# Crystals that contain sodium: volume per atom, shortest interatomic distance and band gap

The data cover 10 crystals that contain sodium. For each one the table gives the volume per atom, shortest interatomic distance and band gap. We calculated them with r2SCAN, using the unnamed plane-wave code.

| crystal | structure | volume per atom (Å³) | shortest distance (Å) | band gap (eV) |
|---|---|---|---|---|
| Na2PdH4 | I4/mmm | 12.94 | 1.64 | 2.5 |
| NaMgF3 | cubic perovskite | 11.75 | 1.94 | 7.1 |
| NaNbO3 | cubic perovskite | 12.31 | 1.97 | 2.1 |
| NaScTl2F6 | Fm-3m | 15.76 | 2.02 | 5.0 |
| NaZnCl3 | cubic perovskite | 22.94 | 2.43 | 2.3 |
| Cs2NaScCl6 | Fm-3m | 29.05 | 2.49 | 4.4 |
| NaCl | zinc blende | 29.45 | 2.67 | 5.5 |
| NaCl | rock salt | 22.04 | 2.80 | 6.0 |
| NaI | zinc blende | 44.51 | 3.07 | 4.4 |
| NaI | CsCl type | 32.96 | 3.50 | 3.1 |

Crystals with a larger volume per atom mostly have a larger shortest interatomic distance as well. There are exceptions. Compare Cs2NaScCl6 and NaCl (rock salt). Cs2NaScCl6 has the larger volume per atom, 29.05 Å³ against 22.04 Å³. But its shortest interatomic distance is smaller, 2.49 Å against 2.80 Å.